The product of resistivity and mean free path, density and Fermi velocity given below were computed for 9 crystals that contain carbon at the PBE level, with VASP 6.6.1 used for all runs.

| crystal | structure | resistivity × mean free path (×10⁻¹⁶ Ω m²) | density (g/cm³) | mean Fermi velocity (×10⁵ m/s) |
|---|---|---|---|---|
| CrMoC | P3m1 | 7.68 | 7.87 | 4.2 |
| HfTiC | R3m | 13.15 | 8.90 | 3.1 |
| Sc2C | CdI2 type | 16.18 | 3.11 | 2.1 |
| LuFeC2 | Amm2 | 17.87 | 9.10 | 2.3 |
| TiC2 | P6/mmm | 9.55 | 5.00 | 4.7 |
| HfNbCN | P4/mmm | 7.55 | 10.73 | 7.7 |
| LuNiC2 | Amm2 | 20.76 | 9.17 | 3.9 |
| VWC2 | P-6m2 | 8.49 | 9.35 | 4.6 |
| TiTaC2 | R-3m | 9.54 | 9.78 | 6.6 |

The highest Fermi velocity in the table is found for HfNbCN (7.7 ×10⁵ m/s), and the lowest Fermi velocity for Sc2C (2.1 ×10⁵ m/s). A larger product of resistivity and mean free path mostly goes together with a lower Fermi velocity in this table. Exceptions exist, such as TiC2 compared with CrMoC. The product of resistivity and mean free path of TiC2 (9.55 ×10⁻¹⁶ Ω m²) is larger than that of CrMoC (7.68 ×10⁻¹⁶ Ω m²), but its Fermi velocity (4.7 ×10⁵ m/s) is higher than 4.2 ×10⁵ m/s.